### Band gaps across crystals of space group P3m1, calculated values

For 8 crystals of space group P3m1 I calculated the band gaps with WC in GPAW 26.7.0. The results are in the table that follows. I did not relax the structures in this step. They had been relaxed with PBE beforehand. The mean atomic mass in the table is not a calculated result. It follows directly from the chemical formula.

```
crystal,mean atomic mass (u),band gap (eV)
RbNaGeF6,33,5.76
LaLuO3,72,4.01
YScInN3,48,1.10
Mg2Zn3Hg3S8,69,0.36
Al3Sb2As,67,0.30
GePb3C2,120,0.00
Ga3Sb2As,88,0.00
In3Sb2As,110,0.00
```

Crystals that contain arsenic (3 of them) average 0.10 eV in band gap, while the remaining ones average 2.25 eV. Sorting the table by band gap puts most crystals in roughly the reverse order by mean atomic mass, so a larger band gap usually means a lower mean atomic mass. An example against the trend: LaLuO3 has a larger band gap than Al3Sb2As, 4.01 eV compared with 0.30 eV, and still a higher mean atomic mass, 72 u compared with 67 u. As usual with WC, these band gaps are probably smaller than measured ones. Whether all of these crystals can actually be made is not something these calculations show. Some of them exist only on paper.